## Density and lattice parameter a of crystals of the Cu3Au type

The density and lattice parameter a in this table come from PBEsol calculations in VASP and cover 10 crystals of the Cu3Au type. I took the mean atomic mass straight from the formula, not from the calculations.

```
crystal  density (g/cm³)  a (Å)  mean atomic mass (u)
K3Ag                 2.1   5.65                  56.3
TiH3                 3.6   2.85                  12.7
ZrH3                 5.3   3.09                  23.6
Sn3Se                7.2   4.66                 108.8
La3In                7.2   4.97                 132.9
Zr3Cd                7.6   4.39                  96.5
In3Cu                7.9   4.41                 102.0
La3Pb                8.4   4.97                 156.0
CdAg3               10.5   4.11                 109.0
HfH3                10.6   3.05                  45.4
```

As a rule, the higher the mean atomic mass, the larger the lattice parameter a, although the trend is not strict. CdAg3 does not fit the trend. Compared with K3Ag, its mean atomic mass is higher (109.0 u against 56.3 u), while its lattice parameter a is smaller (4.11 Å against 5.65 Å).